## Calculated lattice parameter a, density of states at the Fermi level and density for crystals of space group P3m1

These 6 crystals of space group P3m1 are listed with their lattice parameter a, density of states at the Fermi level and density, which we calculated with optB88-vdW in SIESTA. Unlike the other columns, the mean atomic mass is fixed by the formula rather than calculated.

| crystal | mean atomic mass (u) | a (Å) | DOS at the Fermi level (states/eV per atom) | density (g/cm³) |
|---|---|---|---|---|
| Ta2SeO3 | 81.5 | 3.090 | 1.412 | 9.27 |
| ReWTe2S2 | 114.9 | 3.363 | 0.635 | 8.68 |
| Mn2SbBr | 77.9 | 3.960 | 0.603 | 5.30 |
| Mn2AsBr | 66.2 | 3.977 | 0.349 | 4.83 |
| Mn2PBr | 55.2 | 3.893 | 0.517 | 4.24 |
| TiSeS | 53.0 | 3.500 | 0.188 | 4.17 |

Looking at density of states at the Fermi level, the range runs from 0.188 states/eV per atom for TiSeS up to 1.412 states/eV per atom for Ta2SeO3. Crystals with a higher density of states at the Fermi level tend to have a higher density as well, though not in every case. Compare Mn2PBr and Mn2AsBr. The density of states at the Fermi level of Mn2PBr is higher (0.517 states/eV per atom against 0.349 states/eV per atom), but its density is lower (4.24 g/cm³ against 4.83 g/cm³). Swap one element down the group and the density of states at the Fermi level follows no steady direction: Mn2PBr 0.517 states/eV per atom, Mn2AsBr 0.349 states/eV per atom, Mn2SbBr 0.603 states/eV per atom.